## Crystals of space group R3: longitudinal speed of sound, transverse speed of sound and Poisson's ratio

This update covers 10 crystals of space group R3, with the longitudinal speed of sound, transverse speed of sound and Poisson's ratio of each calculated with PET-OMat-S in UPET. Calculations of this kind don't show whether all of these crystals can be made, and some of them exist only on paper.

```
crystal    longitudinal speed of sound (km/s)  transverse speed of sound (km/s)  Poisson's ratio
Pt4BiSb7                                3.933                               2.1           0.2950
Ru4SiSn3                                4.767                               2.4           0.3343
Fe3SeO6                                 5.300                               3.2           0.2084
AlRu2BiO6                               5.672                               2.4           0.3949
TiIn3O6                                 5.716                               2.9           0.3224
Zr3Ge3N8                                5.860                               3.1           0.3046
BaHfAl2O6                               6.146                               3.5           0.2510
LaAl2BiO6                               6.188                               3.6           0.2465
Al7In2Ni6                               6.207                               3.6           0.2473
Zr3Si3N8                                7.277                               4.0           0.2873
```

Where the Poisson's ratio is higher, the transverse speed of sound is usually lower. A case that breaks the pattern is Zr3Si3N8 next to Fe3SeO6. Its Poisson's ratio is higher, 0.2873 compared with 0.2084, and still its transverse speed of sound is higher, 4.0 km/s compared with 3.2 km/s. At the top end of the Poisson's ratio column is AlRu2BiO6 (0.3949), and at the bottom end is Fe3SeO6 (0.2084).